Below are band gap, effective electron mass and volume per atom of 18 crystals that contain nitrogen, all computed with PBEsol using VASP.

```json
[
  {"crystal": "B3PN2", "structure": "Imm2", "band gap (eV)": 0.465, "electron mass (mₑ)": 0.289, "volume per atom (Å³)": 7.65},
  {"crystal": "Si2GeN4", "structure": "Imma", "band gap (eV)": 1.836, "electron mass (mₑ)": 0.322, "volume per atom (Å³)": 8.85},
  {"crystal": "YAl2GaN4", "structure": "Pmmm", "band gap (eV)": 1.704, "electron mass (mₑ)": 0.333, "volume per atom (Å³)": 10.33},
  {"crystal": "Al3B3AsN5", "structure": "Cm", "band gap (eV)": 1.086, "electron mass (mₑ)": 0.536, "volume per atom (Å³)": 10.47},
  {"crystal": "Ga7BN8", "structure": "Pm", "band gap (eV)": 2.205, "electron mass (mₑ)": 0.216, "volume per atom (Å³)": 10.53},
  {"crystal": "ScAl6GaN8", "structure": "P1", "band gap (eV)": 3.602, "electron mass (mₑ)": 0.295, "volume per atom (Å³)": 11.02},
  {"crystal": "Zn4SiGe3N8", "structure": "P1", "band gap (eV)": 2.248, "electron mass (mₑ)": 0.221, "volume per atom (Å³)": 11.05},
  {"crystal": "Al2In2BN5", "structure": "I-4m2", "band gap (eV)": 1.025, "electron mass (mₑ)": 0.185, "volume per atom (Å³)": 11.22},
  {"crystal": "ZrGe2N4", "structure": "R3m", "band gap (eV)": 0.956, "electron mass (mₑ)": 0.147, "volume per atom (Å³)": 11.34},
  {"crystal": "ScAlGa3InN6", "structure": "Cm", "band gap (eV)": 1.669, "electron mass (mₑ)": 0.204, "volume per atom (Å³)": 12.31},
  {"crystal": "LaSc4InN6", "structure": "C2/m", "band gap (eV)": 0.836, "electron mass (mₑ)": 0.434, "volume per atom (Å³)": 12.64},
  {"crystal": "Sc3Ga4InN8", "structure": "P1", "band gap (eV)": 2.133, "electron mass (mₑ)": 0.248, "volume per atom (Å³)": 12.88},
  {"crystal": "LuInN2", "structure": "I4_1/amd", "band gap (eV)": 1.147, "electron mass (mₑ)": 0.141, "volume per atom (Å³)": 12.94},
  {"crystal": "SrGe6N8", "structure": "Imm2", "band gap (eV)": 2.889, "electron mass (mₑ)": 0.891, "volume per atom (Å³)": 13.57},
  {"crystal": "Li2SiN2", "structure": "I4/mmm", "band gap (eV)": 0.722, "electron mass (mₑ)": 0.337, "volume per atom (Å³)": 13.64},
  {"crystal": "AlHgNO", "structure": "Pmma", "band gap (eV)": 1.933, "electron mass (mₑ)": 0.592, "volume per atom (Å³)": 15.85},
  {"crystal": "Al3In2P4N", "structure": "Cm", "band gap (eV)": 0.618, "electron mass (mₑ)": 0.161, "volume per atom (Å³)": 19.83},
  {"crystal": "Sr3NCl3", "structure": "Pm-3m", "band gap (eV)": 1.103, "electron mass (mₑ)": 0.434, "volume per atom (Å³)": 26.03}
]
```

With 0.891 mₑ, SrGe6N8 tops the table in effective electron mass. At the bottom is LuInN2, with 0.141 mₑ. The effective electron mass and the band gap show no clear relation in this table.